Below are PBEsol values of mean nearest-neighbour distance and effective electron mass for 13 single layers, all calculated with VASP 6.6.1.

```
crystal,mean nearest-neighbour distance (Å),electron mass (mₑ)
HfO2,2.09,1.422
ZnMoTeO6,1.86,0.958
CrMoO6,1.70,0.926
Sc2Sb2Te2SeS3,2.67,0.580
As,2.46,0.380
Hf2SeS3,2.54,0.363
PbBr2,3.03,0.318
ScSb3Te2Se4,2.78,0.166
Sb2Se2S,2.58,0.147
PbTe,2.99,0.122
BiSb5Se9,2.82,0.113
Sb4Te3Se3,2.90,0.107
BiSbTeSe2,2.89,0.100
```

In most cases, the larger the mean nearest-neighbour distance, the smaller the effective electron mass. Exceptions exist. One is PbBr2, whose mean nearest-neighbour distance of 3.03 Å is larger than the 2.82 Å of BiSb5Se9, while its effective electron mass of 0.318 mₑ is larger than the 0.113 mₑ of BiSb5Se9. Values of effective electron mass range from 0.100 mₑ for BiSbTeSe2 to 1.422 mₑ for HfO2. A mean effective electron mass of 1.102 mₑ holds for the 3 crystals that contain oxygen, compared with 0.240 mₑ for the remaining ones.